The following table summarizes calculated band gap and volume per atom for 13 crystals of space group I-42d. The calculations employed r2SCAN as implemented in VASP 6.6.1. Values of the mean atomic mass follow from the formula of each crystal and are not calculation results.

| crystal | band gap (eV) | mean atomic mass (u) | volume per atom (Å³) |
|---|---|---|---|
| Sc2SnTe | 0.561 | 84.06 | 35.94 |
| ZnCdTe2 | 1.419 | 108.25 | 31.71 |
| TlCuS2 | 0.000 | 83.01 | 22.24 |
| Al2TeC | 1.075 | 48.39 | 18.64 |
| GaCuS2 | 1.256 | 49.35 | 18.59 |
| CuSiP2 | 0.000 | 38.39 | 17.69 |
| GeSnN2 | 0.000 | 54.84 | 14.45 |
| GaInN2 | 0.771 | 53.14 | 13.38 |
| Mg2SiO4 | 5.296 | 20.10 | 11.08 |
| GaAlN2 | 3.428 | 31.18 | 10.91 |
| Ge2SiN4 | 3.127 | 32.77 | 10.69 |
| CaGeH2O4 | 4.978 | 22.34 | 10.22 |
| CuPN2 | 2.163 | 30.63 | 9.54 |

The volume per atom ranges from 9.54 Å³ for CuPN2 to 35.94 Å³ for Sc2SnTe. A higher mean atomic mass is, for the most part, accompanied by a larger volume per atom. One departure from the trend concerns GeSnN2 and Al2TeC: the mean atomic mass of GeSnN2 is higher (54.84 u versus 48.39 u), yet its volume per atom (14.45 Å³) is smaller than that of Al2TeC (18.64 Å³). The mean volume per atom is 28.76 Å³ for the 3 crystals that contain tellurium and 13.88 Å³ for all others. The mean atomic mass of Sc2SnTe (84.06 u) is close to that of TlCuS2 (83.01 u), whereas their volume per atom values, 35.94 Å³ and 22.24 Å³, are distinctly different.